Calculated density of states near the Fermi level and mean nearest-neighbour distance for crystals that contain phosphorus

The table below lists the density of states near the Fermi level and mean nearest-neighbour distance of 14 crystals that contain phosphorus, all calculated with PBEsol in GPAW.

```
crystal              DOS within 0.2 eV of the Fermi level (states/eV per atom)  mean nearest-neighbour distance (Å)
CrP (zinc blende)                                                        0.510                                 2.26
TaNbP8 (P4/mmm)                                                          0.342                                 2.29
Cu3P (P6_3/mmc)                                                          0.077                                 2.31
ZrZn4As2P2 (P4/mmm)                                                      0.180                                 2.46
Al4P2TeSe (Fmm2)                                                         0.310                                 2.47
GaInSbP (R3m)                                                            0.136                                 2.49
TaNbP2 (Pmm2)                                                            0.182                                 2.52
LaPd2P2 (I4/mmm)                                                         0.302                                 2.53
Hf3Ru3BiAsP (P-6)                                                        0.460                                 2.55
YAu2P2 (I4/mmm)                                                          0.391                                 2.59
Sc2AlP3 (P-6m2)                                                          0.189                                 2.60
SnP (I4mm)                                                               0.247                                 2.61
Sn2P (I4_1/amd)                                                          0.369                                 2.75
CaYPS (P4/mmm)                                                           0.035                                 2.80
```

The highest density of states near the Fermi level in the table belongs to CrP (0.510 states/eV per atom), and the lowest to CaYPS (0.035 states/eV per atom). We could not find any clear connection between the density of states near the Fermi level and the mean nearest-neighbour distance in these crystals.